## On the density of states near the Fermi level, surface energy and work function of films that contain molybdenum

Each of the 16 films that contain molybdenum in the table has been treated with PBE in VASP 6.6.1, and the density of states near the Fermi level, surface energy and work function given there are the results of these calculations.

```
crystal          crystal structure    film  DOS within 0.2 eV of the Fermi level (states/eV per atom)  surface energy (J/m²)  work function (eV)
NbMoAs2(010)                P2_1/m   3.5 Å                                                      1.287                    1.2                4.71
MoC(10-10)               NiAs type  12.6 Å                                                      0.389                    2.1                4.44
WMo4(100)                     C2/m  19.4 Å                                                      0.699                    2.9                4.15
NbW2Mo2(010)                    Cm   4.5 Å                                                      1.187                    2.8                4.42
CoMo2S4(001)                  C2/m   5.4 Å                                                      0.950                    1.6                5.08
Ni6MoSi6(10-11)             P6/mmm   7.4 Å                                                      0.622                    1.7                4.90
VNi4Mo(100)                   C2/m   4.2 Å                                                      1.190                    2.2                4.73
AgMo4(010)                    Fmmm   4.4 Å                                                      0.775                    2.0                4.39
Al2Mo(010)                    Cmmm  18.2 Å                                                      0.824                    1.8                4.30
TiMo2Si6(001)                 C222  19.5 Å                                                      0.446                    2.1                4.30
VMoN2(11-20)                 P-6m2   7.1 Å                                                      0.579                    2.5                4.33
NbMo2(0001)              CdI2 type  11.2 Å                                                      0.904                    3.1                3.89
W5Mo2(100)                    Fmmm   7.9 Å                                                      0.952                    3.8                4.21
TiMoN(100)                   I-4m2   6.4 Å                                                      0.879                    1.8                3.85
Mo2AsP(100)                 Pmn2_1   5.0 Å                                                      0.562                    1.7                4.57
Ti2Mo2CN(100)                I-4m2   8.5 Å                                                      0.755                    1.9                3.87
```

Within this set, NbMoAs2(010) shows the highest density of states near the Fermi level and MoC(10-10) the lowest. No clear relation between work function and density of states near the Fermi level emerges from this table. Between MoC(10-10) and NbW2Mo2(010), the work function hardly differs (4.44 eV compared with 4.42 eV), while the density of states near the Fermi level differs markedly (0.389 states/eV per atom compared with 1.187 states/eV per atom). Of the crystals listed, 3 contain niobium. Their mean density of states near the Fermi level is 1.126 states/eV per atom, against 0.740 states/eV per atom for the remainder.